The table below lists the mean nearest-neighbour distance and density of 9 crystals of space group R3m that contain tin, calculated with LDA in the unnamed plane-wave code. The mean atomic mass column needs no calculation of the crystal. The formula fixes it. LDA usually gives volumes slightly smaller than measured ones, so its densities come out slightly too high.

```
crystal	mean nearest-neighbour distance (Å)	mean atomic mass (u)	density (g/cm³)
Si7GeSnC7	1.9372	29.5	4.130
Ti2Si3Sn2C3	2.1215	45.3	5.039
MgSnTeS	2.7939	75.7	5.231
Ge3Sn	2.4849	84.1	5.582
Zr2Si3Sn2C3	2.1707	54.0	5.645
Nb3Ge2Sn2C3	2.2428	69.7	6.736
Hf2Si3Sn2C3	2.1618	71.5	7.553
Ti2Sn2Pb3C3	2.3431	99.1	8.329
Hf3Ge2Sn2C3	2.2812	95.4	8.574
```

Where the mean atomic mass is higher, the density is usually higher too. Zr2Si3Sn2C3 and MgSnTeS break the rule: MgSnTeS has a higher mean atomic mass (75.7 u against 54.0 u) and still a lower density (5.231 g/cm³ against 5.645 g/cm³). Why is MgSnTeS less dense than Zr2Si3Sn2C3 when its atoms are heavier? Density is mean atomic mass divided by volume per atom, and the volume per atom of MgSnTeS is 24.0 Å³, compared with 15.9 Å³ for Zr2Si3Sn2C3. That explains it. The same happens with Ge3Sn and Nb3Ge2Sn2C3: the mean atomic mass of Ge3Sn is higher (84.1 u against 69.7 u), but its density of 5.582 g/cm³ is lower than the 6.736 g/cm³ of Nb3Ge2Sn2C3. Ge3Sn has heavier atoms, yet it is less dense than Nb3Ge2Sn2C3. The reason is that its atoms take up more room, 25.0 Å³ against 17.2 Å³ per atom, and density is mean atomic mass over volume per atom. The density ranges from 4.130 g/cm³ for Si7GeSnC7 up to 8.574 g/cm³ for Hf3Ge2Sn2C3.